## Crystals of the NiAs type and their calculated lattice parameter c, Debye temperature and Fermi velocity

The following table reports the lattice parameter c, Debye temperature and Fermi velocity of 9 crystals of the NiAs type. All values were computed at the PBEsol level with GPAW.

| crystal | c (Å) | elastic Debye temperature (K) | mean Fermi velocity (×10⁵ m/s) |
|---|---|---|---|
| WN | 5.751 | 605 | 8.143 |
| ScS | 6.348 | 554 | 4.083 |
| HfC | 5.731 | 478 | 4.859 |
| ZrSe | 7.362 | 412 | 3.801 |
| ScSe | 6.602 | 385 | 3.363 |
| NiAs | 4.955 | 355 | 5.388 |
| HfSe | 7.404 | 353 | 5.113 |
| NiSe | 5.106 | 270 | 4.165 |
| HgTe | 7.281 | 127 | 7.146 |

Among the crystals considered, WN has the highest Fermi velocity (8.143 ×10⁵ m/s) and ScSe the lowest (3.363 ×10⁵ m/s). We find no systematic dependence of the lattice parameter c on the Fermi velocity among these crystals. Separating the 4 crystals that contain selenium from the others gives mean values of the Fermi velocity of 4.111 ×10⁵ m/s and 5.924 ×10⁵ m/s, respectively.